### A look at crystals that contain niobium through their net spin moments per atom

None of the numbers in this table were measured. They are the net spin moments per atom of 17 crystals that contain niobium, computed with LAK in VASP 6.6.1. The atomic positions and cell shapes come from an earlier relaxation with PBE, a different method from the one used for the values themselves. The mean atomic mass was not computed in the calculations but derived from the formula.

```
crystal	structure	net moment per atom (μB)	mean atomic mass (u)
NbVMo2O10	P4mm	0.005	35
ZrTi2NbO8	C222	0.081	34
NbIr2RuO8	Cmm2	0.083	59
HfTi2NbO8	P-4m2	0.083	41
NbVCrN3	P-62m	0.193	40
NbRuO4	Cmmm	0.198	43
NbCrN2	P-6m2	0.249	43
TiNbV2O8	Cmm2	0.250	31
Nb2VN3	Immm	0.275	46
NbVO4	P-4m2	0.334	35
HfNbCrN3	I4mm	0.383	61
Nb2MnFe	P4/mmm	0.483	74
NbMn2AlS6	R3	0.729	42
NbMnP	Pnma	0.807	60
TiNb3Co8	P-4m2	1.222	67
Hf3NbFe8	P3m1	1.293	90
ZrNbFe4	F-43m	1.304	68
```

The net spin moment per atom ranges from 0.005 μB for NbVMo2O10 up to 1.304 μB for ZrNbFe4. Crystals with a higher mean atomic mass tend to have a larger net spin moment per atom as well.

The tendency does not hold everywhere. Compared with NbVO4, NbIr2RuO8 has a higher mean atomic mass (59 u against 35 u) but a smaller net spin moment per atom (0.083 μB against 0.334 μB). Compare NbIr2RuO8 and NbMnP. Their mean atomic mass hardly differs, at 59 u and 60 u, while their net spin moment per atom is clearly apart, at 0.083 μB and 0.807 μB.